## Numerical experiment: elastic constant C12 and elastic constant C11 of crystals with the zinc-blende structure

The table lists the elastic constant C12 and elastic constant C11 of 10 crystals with the zinc-blende structure, all calculated with r2SCAN in the unnamed code.

| crystal | C12 (GPa) | C11 (GPa) |
|---|---|---|
| AlN | 161.6 | 308 |
| ZnO | 137.1 | 176 |
| CuO | 154.8 | 168 |
| CdO | 104.0 | 116 |
| TaGe | 89.9 | 111 |
| CuS | 87.1 | 106 |
| ZnTe | 38.8 | 72 |
| HgSe | 45.4 | 59 |
| InBi | 28.9 | 50 |
| InGe | 47.2 | 43 |

The elastic constant C11 and the elastic constant C12 broadly go together: crystals whose elastic constant C11 is higher mostly have a higher elastic constant C12. An exception is ZnTe: its elastic constant C11 is higher than that of InGe (72 GPa against 43 GPa), yet its elastic constant C12 is lower (38.8 GPa against 47.2 GPa). Of the crystals in the table, AlN has the highest elastic constant C11, at 308 GPa, and InGe the lowest, at 43 GPa.